For 12 films that contain cadmium, the ionisation energy and band gap listed here were calculated with PBE+D3(BJ), using CP2K.

| crystal | crystal structure | film | ionisation energy (eV) | band gap (eV) |
|---|---|---|---|---|
| SrCd2SbP(11-20) | – | 9 Å, P at the surface | 3.613 | 0.5 |
| SrCd2SbAs(11-20) | – | 9 Å, As at the surface | 3.703 | 0.4 |
| SrCd2Sb2(11-20) | – | 9 Å, Sb at the surface | 3.908 | 0.6 |
| CaCd2P2(11-20) | P-3m1 | 6.5 Å | 4.464 | 0.4 |
| CaCdAsBr(11-20) | P-6m2 | 4.8 Å | 4.838 | 2.0 |
| ZnCdTe2(110) | I-42d | 11.1 Å | 5.181 | 1.6 |
| CdSiAs2(11-20) | R3m | 4.1 Å | 5.292 | 1.1 |
| ZnCdTeSe(110) | – | 9 Å, Se at the surface | 5.434 | 1.3 |
| ZnCdTeS(110) | – | 9 Å, S at the surface | 5.446 | 1.1 |
| CdSe(10-10) | wurtzite | 14.9 Å | 5.659 | 1.1 |
| CdS(10-10) | wurtzite | 3.6 Å | 5.778 | 2.1 |
| ZnCdSeS(11-20) | R3m | 6.1 Å | 5.790 | 1.8 |

Splitting the table, the 3 crystals that contain antimony average 0.5 eV in band gap, and the rest 1.4 eV. Where the ionisation energy is higher, the band gap is usually larger too. For CdSe(10-10), the ionisation energy of 5.659 eV exceeds the 4.838 eV of CaCdAsBr(11-20), yet its band gap is smaller, 1.1 eV against 2.0 eV, contrary to the trend.